Crystals of space group P-3m1 compared by elastic constant C33, density and elastic constant C12

For 17 crystals of space group P-3m1, the elastic constant C33, density and elastic constant C12 below were computed with MACE-MPA-0 using MACE 0.3.16. The mean atomic mass is not a calculated result but follows from the formula.

| crystal | C33 (GPa) | density (g/cm³) | C12 (GPa) | mean atomic mass (u) |
|---|---|---|---|---|
| Mg2CdSb2 | 59.2 | 4.812 | 38.45 | 80.91 |
| ZrPb2O6 | 77.8 | 8.832 | 73.13 | 66.85 |
| CrAuTe2 | 89.8 | 8.720 | 68.10 | 126.04 |
| AlAuS2 | 163.5 | 6.812 | 74.24 | 72.02 |
| Zn5Cd2Ni5 | 169.2 | 8.003 | 75.99 | 70.43 |
| Ba3ZrPb2O9 | 192.6 | 7.305 | 74.85 | 70.77 |
| LuScO3 | 193.4 | 7.454 | 150.76 | 53.58 |
| LaSc2AlO6 | 204.1 | 4.402 | 160.25 | 35.18 |
| ZrTi2Pb3O9 | 204.4 | 7.819 | 88.99 | 63.50 |
| TiAg2HgO4 | 229.8 | 7.590 | 60.52 | 66.02 |
| Ti4Al2PC | 263.3 | 3.990 | 84.46 | 36.05 |
| ReMo2O9 | 266.5 | 5.141 | 100.88 | 43.51 |
| HfZnCu2O4 | 299.8 | 6.883 | 90.43 | 54.37 |
| Ni2Ru3 | 369.4 | 10.024 | 297.60 | 84.12 |
| Mn3Ga2Co6Ge | 369.6 | 8.555 | 115.33 | 60.87 |
| CrRe2 | 370.1 | 16.500 | 196.70 | 141.47 |
| Ti2MoCN2 | 434.9 | 6.421 | 202.59 | 38.62 |

The elastic constant C33 mostly rises with the elastic constant C12: a higher elastic constant C12 tends to come with a higher elastic constant C33. Zn5Cd2Ni5 goes against this: its elastic constant C12 is higher than that of TiAg2HgO4 (75.99 GPa against 60.52 GPa), yet its elastic constant C33 is lower (169.2 GPa against 229.8 GPa). Of all entries, Ti2MoCN2 has the highest elastic constant C33, at 434.9 GPa, while Mg2CdSb2 has the lowest, at 59.2 GPa.